Listed here are 17 crystals that contain bismuth together with their minimum optical phonon frequency, elastic constant C12, elastic constant C11 and volume per atom. All values were obtained from PET-OMat-S calculations carried out in UPET 0.3.1.

```
crystal               min. optical phonon at Γ (cm⁻¹)  C12 (GPa)  C11 (GPa)  volume per atom (Å³)
LuFeBi2O6 (R3)                                     75      102.7     185.00                  14.1
NaFeBi2O6 (R3)                                    107       87.7     181.06                  14.1
AlGaBiSb (P3m1)                                    36       27.5      73.45                  31.9
Si3Bi4 (P-43m)                                     45       28.5      49.80                  32.4
SrZrBi2 (R-3m)                                     81       27.9      66.25                  32.5
Al3BiSbAs (P3m1)                                   39       30.0      89.09                  28.9
Sc2BiP (P6_3/mmc)                                  50       62.5      96.68                  22.5
LaFeBi2O6 (R3)                                     76      115.7     138.45                  15.4
LiBeBi (P4/nmm)                                    23       21.2      77.69                  19.0
GaFe3Bi (R-3m)                                     66       63.9     151.99                  15.6
VFeBi (half-Heusler)                              181       96.6     239.14                  17.4
Al2InBi3 (P3m1)                                    21       23.6      61.96                  35.8
Mg3Bi2 (P-3m1)                                     51       37.7      56.03                  28.7
MgCuBiBr (P4/mmm)                                 -63       45.0      27.42                  24.6
NaGe2BiP4 (I-4)                                    75       44.1      99.44                  24.3
BaSrHf2Pd4Bi4 (R3m)                                26       47.3     108.59                  27.2
TiAl2BiO6 (R3)                                    125      144.8     315.33                  10.6
```

A larger volume per atom tends to go with a lower elastic constant C12, although the relation is not strict. The tendency does not hold for Al3BiSbAs and LiBeBi: Al3BiSbAs has the larger volume per atom of the two, 28.9 Å³ against 19.0 Å³, but its elastic constant C12, 30.0 GPa, is higher than that of LiBeBi, 21.2 GPa. In terms of volume per atom, LaFeBi2O6 (15.4 Å³) and GaFe3Bi (15.6 Å³) are almost indistinguishable. Their elastic constant C12, however, is 115.7 GPa and 63.9 GPa respectively. Values of the elastic constant C12 extend from 144.8 GPa in the case of TiAl2BiO6 to 21.2 GPa in the case of LiBeBi. The 4 crystals that contain oxygen have a mean elastic constant C12 of 112.7 GPa, compared with 42.8 GPa for the rest.

By convention, imaginary phonon frequencies are listed in the table as negative numbers. A structure with such a frequency is not stable in this form.